The table below lists maximum gap near the Fermi level and change in volume per atom for 16 point defects in crystals that contain iodine, all calculated with PBE+D3(BJ) in VASP.

| crystal | crystal structure | defect | max. gap near the Fermi level (eV) | change in volume (%) |
|---|---|---|---|---|
| GaCuI4 | C2/m | 25% Si | 1.21 | 0.97 |
| MgCdI2Br2 | Pmm2 | 12.5% Te | 1.56 | 0.67 |
| Hg3AsSe4I | P6_3mc | Sb-doped, cell of 36 atoms | 0.30 | 0.32 |
| SbSeI | Pnma | 25% Mg | 1.26 | -0.11 |
| SnPb2I4Br2 | P3m1 | Te-doped, cell of 36 atoms | 1.60 | -0.33 |
| BiSeI | Pnma | 12.5% As | 1.24 | -0.47 |
| MgI2 | CdI2 type | Br-doped, cell of 27 atoms | 3.60 | -0.90 |
| Sb2SeSI2 | P2_1/m | 12.5% Te | 0.83 | -0.93 |
| PbI2 | CdI2 type | Sb-doped, −0.75% biaxial strain in the (0001) plane, cell of 27 atoms | 1.92 | -0.94 |
| TiPI | P3m1 | Si-doped, cell of 27 atoms | 0.50 | -1.31 |
| Mg2IBr3 | P3m1 | 11.1% S | 3.11 | -1.34 |
| BeI2 | Ibam | Li-doped, cell of 30 atoms | 3.69 | -1.56 |
| CuI | P3m1 | 16.7% Te | 0.77 | -1.85 |
| LuIO | P4/nmm | S-doped, cell of 24 atoms | 3.11 | -1.88 |
| CdHgI4 | P-4m2 | 12.5% Te | 0.72 | -2.18 |
| SnPbI4 | R-3m | 25% Te | 1.28 | -6.95 |

The largest maximum gap near the Fermi level in the table belongs to Li-doped BeI2 at 3.69 eV, and the smallest to Sb-doped Hg3AsSe4I at 0.30 eV. In this table, change in volume per atom and maximum gap near the Fermi level don't appear to be related in any clear way. Averaged over the 3 crystals that contain magnesium, the maximum gap near the Fermi level is 2.76 eV, compared with 1.42 eV for the rest. Similar change in volume per atom doesn't guarantee similar maximum gap near the Fermi level. For CuI with 16.7% Te and S-doped LuIO, the change in volume per atom is -1.85 % and -1.88 %, while the maximum gap near the Fermi level is 0.77 eV and 3.11 eV.